Below are net spin moment per atom and minimum optical phonon frequency for 6 crystals of space group I4/mmm, as obtained from calculations with PBE in VASP 6.6.1.

```
crystal   net moment per atom (μB)  min. optical phonon at Γ (cm⁻¹)
MnSi2                        0.310                            268.6
TiAl2Co2                     0.512                            157.6
Ni2Pt                        0.550                            133.0
Co2Cu                        1.055                            162.7
MnAu2                        1.354                            101.9
GdPd2P2                      1.386                             61.9
```

The highest minimum optical phonon frequency in the table belongs to MnSi2 (268.6 cm⁻¹), the lowest to GdPd2P2 (61.9 cm⁻¹). Net spin moment per atom and minimum optical phonon frequency tend to move in opposite directions here. Crystals with a larger net spin moment per atom mostly show a lower minimum optical phonon frequency. The tendency does not hold for Co2Cu compared with TiAl2Co2. With net spin moment per atom values of 1.055 μB and 0.512 μB, their minimum optical phonon frequencies are 162.7 cm⁻¹ and 157.6 cm⁻¹, so the minimum optical phonon frequency of Co2Cu is higher.